This report covers 7 crystals that contain lanthanum. Their formation energy and minimum direct gap were obtained from PBE+D3 calculations carried out with CP2K. The mean atomic mass is included for reference and is simply worked out from the formula of each crystal.

```
crystal	structure	formation energy (eV/atom)	minimum direct gap (eV)	mean atomic mass (u)
LaAs	zinc blende	-1.050	1.378	106.92
NaLaS2	I4_1/amd	-2.016	2.300	56.51
LaAgO2	R-3m	-2.216	3.257	69.69
LaCuO2	R-3m	-2.229	2.675	58.61
La2Si3O9	P6_3/m	-3.055	4.748	36.15
La2LuAlO6	C2/m	-3.371	3.859	57.58
LaLuO3	P3m1	-3.412	4.409	72.38
```

Most crystals with a higher formation energy show a smaller minimum direct gap, but this holds as a tendency rather than a rule. Compare LaAgO2 with LaCuO2. Although LaAgO2 has a higher formation energy (-2.216 eV/atom versus -2.229 eV/atom), its minimum direct gap is larger (3.257 eV versus 2.675 eV).